## Maximum atomic spin moments across a set of crystals with the Heusler structure

Calculated values of maximum atomic spin moments for 6 crystals with the Heusler structure are collected in the table. The calculations used PBEsol in FLEUR MaX-R8.1. All structures come from an earlier relaxation with LDA, a different method. The column of mean atomic mass follows from the formula alone.

```
crystal  mean atomic mass (u)  max. spin moment of an atom (μB)
TiMnCo2                 55.17                             2.855
MnCrGa2                 61.59                             2.069
MnAlFe2                 48.40                             2.031
MnGa2Co                 63.33                             1.464
TiCo2Sn                 71.11                             0.951
AlFe2Re                 81.22                             0.823
```

On the whole, the crystals with a higher mean atomic mass are those with a smaller maximum atomic spin moment, with some exceptions. Compare TiMnCo2 with MnAlFe2: TiMnCo2 has the higher mean atomic mass, 55.17 u against 48.40 u, and still its maximum atomic spin moment (2.855 μB) is larger than that of MnAlFe2 (2.031 μB).